Table of crystals with the wurtzite structure with shear modulus and lattice parameter a

We calculate shear modulus and lattice parameter a for 14 crystals with the wurtzite structure with PBEsol, running VASP, and list the results below.

```
crystal  shear modulus (GPa)   a (Å)
BN                     389.6  2.5425
BP                     164.1  3.1800
BAs                    129.7  3.3613
VN                      60.9  2.9680
MgO                     41.1  3.3008
CuH                     34.6  2.8201
ZnS                     33.8  3.7830
AgH                     24.0  3.1491
InSb                    20.2  4.5989
MgS                     17.8  4.0258
HgTe                    13.7  4.6026
RhTe                    11.6  3.5720
AgI                      6.3  4.5580
LiBr                     6.0  4.1363
```

We see a general tendency for a higher shear modulus to go with a smaller lattice parameter a. Compare BP with CuH: the shear modulus of BP is higher (164.1 GPa against 34.6 GPa), and still its lattice parameter a is larger, at 3.1800 Å against 2.8201 Å. Among these crystals, HgTe shows the largest lattice parameter a (4.6026 Å), while BN shows the smallest (2.5425 Å).